The table below lists the density, product of resistivity and mean free path and volume per atom of 9 crystals that contain tin, calculated with PBEsol in VASP 6.6.1. The mean atomic mass is not a calculated result but follows directly from the chemical formula.

```
crystal           density (g/cm³)  mean atomic mass (u)  resistivity × mean free path (×10⁻¹⁶ Ω m²)  volume per atom (Å³)
KSn (Cmcm)                   3.30                    79                                        37.7                 39.72
BaPtSn (P-6m2)               8.71                   150                                        14.9                 28.66
LaGe2Sn2 (P-3m1)             6.69                   104                                        13.1                 25.89
CuAuSnBi (P3m1)             11.24                   147                                         9.7                 21.73
YZnSn (P6_3/mmc)             6.96                    91                                        16.9                 21.72
AuPdSnSb (P3m1)             10.60                   136                                        11.6                 21.30
AgAu2Sn (P-6m2)             12.19                   155                                         9.5                 21.13
PtSn (NiAs type)            13.01                   157                                        10.1                 20.03
Ag3Sn (I4/mmm)              10.09                   111                                        11.0                 18.20
```

The largest product of resistivity and mean free path belongs to KSn (37.7 ×10⁻¹⁶ Ω m²), the smallest to AgAu2Sn (9.5 ×10⁻¹⁶ Ω m²). In most cases, a crystal with a higher density than another has the smaller product of resistivity and mean free path of the two. Against this tendency, the product of resistivity and mean free path of BaPtSn is larger than that of LaGe2Sn2, 14.9 ×10⁻¹⁶ Ω m² as opposed to 13.1 ×10⁻¹⁶ Ω m², even though BaPtSn has the higher density of the two (8.71 g/cm³ as opposed to 6.69 g/cm³).